## Calculated minimum optical phonon frequency, density and lattice parameter a of crystals with the antifluorite structure

For 8 crystals with the antifluorite structure, the minimum optical phonon frequency, density and lattice parameter a were computed with SevenNet-0 using SevenNet 0.13.0, and the results are collected in the following table.

| crystal | min. optical phonon at Γ (cm⁻¹) | density (g/cm³) | a (Å) |
|---|---|---|---|
| Ga2Pt | 130.9 | 10.268 | 6.0037 |
| Rb2Te | 50.8 | 3.103 | 8.6138 |
| Rb2S | 66.4 | 2.799 | 7.8387 |
| V2Ni | 175.7 | 6.221 | 5.5552 |
| Hf2Co | 93.2 | 11.658 | 6.1882 |
| In2Pt | 108.3 | 10.335 | 6.4868 |
| Fe2Ni | 185.1 | 7.086 | 5.4255 |
| V2Co | 151.5 | 6.272 | 5.5430 |

The minimum optical phonon frequencies range from 50.8 cm⁻¹ for Rb2Te to 185.1 cm⁻¹ for Fe2Ni. When the crystals are compared in pairs, the one with the higher minimum optical phonon frequency usually has the smaller lattice parameter a. This does not hold for V2Ni compared with V2Co. With a higher minimum optical phonon frequency, 175.7 cm⁻¹ versus 151.5 cm⁻¹, V2Ni nonetheless has a larger lattice parameter a, 5.5552 Å versus 5.5430 Å.